## Minimum direct gaps for a set of crystals of space group P3m1

Below are 11 crystals of space group P3m1. Their minimum direct gaps were calculated using B3LYP as implemented in PySCF. The geometries used here come from an earlier relaxation with PBE. The mean atomic mass is not a calculated result but follows from the formula.

| crystal | minimum direct gap (eV) | mean atomic mass (u) |
|---|---|---|
| Al3AsP2 | 3.719 | 36 |
| ScAlN2 | 4.809 | 25 |
| AlGa2AsP2 | 2.424 | 51 |
| In3AsP2 | 0.933 | 80 |
| AlInSbAs | 0.825 | 85 |
| Cd3SeS2 | 1.808 | 80 |
| Cd4SeS3 | 1.882 | 78 |
| GaInSbAs | 0.530 | 95 |
| Zn3SeS2 | 2.705 | 57 |
| AlB2AsP2 | 2.804 | 31 |
| AlB2SbP2 | 1.789 | 39 |

The minimum direct gap ranges from 0.530 eV for GaInSbAs to 4.809 eV for ScAlN2. The mean atomic mass generally runs against the minimum direct gap: where one is larger, the other is usually lower. One exception is Cd4SeS3, whose minimum direct gap of 1.882 eV is larger than the 1.789 eV of AlB2SbP2, whilst its mean atomic mass, 78 u, is higher than 39 u. Cd3SeS2 and AlB2SbP2 are close in minimum direct gap, 1.808 eV against 1.789 eV, but not in mean atomic mass, 80 u against 39 u. The 3 crystals that contain indium have a mean minimum direct gap of 0.763 eV, against 2.743 eV for the rest.